### Maximum gap near the Fermi level, defect formation energy, maximum shift of a host atom and outward shift of the neighbours of boron vacancies

For 7 boron vacancies, the maximum gap near the Fermi level, defect formation energy, maximum shift of a host atom and outward shift of the neighbours were obtained from PBE calculations carried out with GPAW, and the results are collected in the following table.

| crystal | crystal structure | defect | max. gap near the Fermi level (eV) | defect formation energy (eV) | max. shift of a host atom (Å) | mean outward shift of neighbours (Å) |
|---|---|---|---|---|---|---|
| B6P | R-3m | B vacancy (next to 5 B and 1 P), cell of 27 atoms | 0.678 | 4.5 | 0.11 | 0.023 |
| AlB4P5 | Cm | B vacancy (site 3 of 4), cell of 29 atoms | 0.617 | 3.1 | 0.19 | -0.043 |
| BPO4 | I-4 | B vacancy, cell of 29 atoms | 5.997 | 11.2 | 0.20 | 0.130 |
| GaB2As3 | Imm2 | B vacancy, cell of 29 atoms | 0.363 | 1.4 | 0.26 | -0.068 |
| B2PN | R3m | B vacancy (next to 3 N and 1 P), cell of 27 atoms | 0.327 | 0.6 | 0.40 | 0.237 |
| Al3GaB2As6 | Cm | B vacancy (site 2 of 2), cell of 35 atoms | 0.581 | 1.1 | 0.47 | 0.002 |
| BaZnBO3F | P-6 | B vacancy, cell of 27 atoms | 2.204 | 9.2 | 1.21 | -0.192 |

- The extremes of the maximum gap near the Fermi level in this set are the B vacancy in BPO4, at 5.997 eV, and the B vacancy in B2PN, at 0.327 eV, the former being the largest and the latter the smallest.
- A larger maximum gap near the Fermi level is usually accompanied by a higher defect formation energy in this table.
- An exception is the B vacancy in Al3GaB2As6 compared with the B vacancy in GaB2As3. Its maximum gap near the Fermi level is larger: 0.581 eV versus 0.363 eV. Its defect formation energy is lower: 1.1 eV versus 1.4 eV.

Each defect is taken to be neutral, and its energy is for atoms exchanged with the pure elements.